Values of net spin moments per atom across crystals that contain chromium

Using SIESTA 5.4.2 at the PBEsol level, we calculated the net spin moments per atom of 14 crystals that contain chromium. The table summarizes the results. Before the calculations, each crystal structure was relaxed with PBE. The column of mean atomic mass is derived from the formula alone.

| crystal | structure | mean atomic mass (u) | net moment per atom (μB) |
|---|---|---|---|
| CrSb | NiAs type | 86.88 | 1.426 |
| CsCrP2Se7 | C2 | 72.70 | 0.273 |
| ZnCr2Se4 | spinel | 69.32 | 0.857 |
| VCrSe2 | C2/m | 65.22 | 0.000 |
| CrMoSiGe | P2_1 | 62.17 | 0.359 |
| TaCr2CN2 | Amm2 | 54.16 | 0.101 |
| TaCrO4 | Cmcm | 49.49 | 0.500 |
| Cr2CdS4 | spinel | 49.23 | 0.857 |
| CrAgO2 | R-3m | 47.97 | 0.750 |
| CrFeNi2P2 | P-62m | 47.86 | 0.588 |
| Cr4AlCuS8 | F-43m | 39.64 | 0.855 |
| NaCr2S4 | P2/m | 36.46 | 0.716 |
| CrCoO4 | Cmcm | 29.15 | 0.492 |
| VCrO4 | Cmcm | 27.82 | 0.500 |

Knowing the mean atomic mass of a crystal in this table says little about its net spin moment per atom. Among these crystals, the net spin moment per atom of CrSb is largest, at 1.426 μB. That of VCrSe2 is smallest, at 0.000 μB.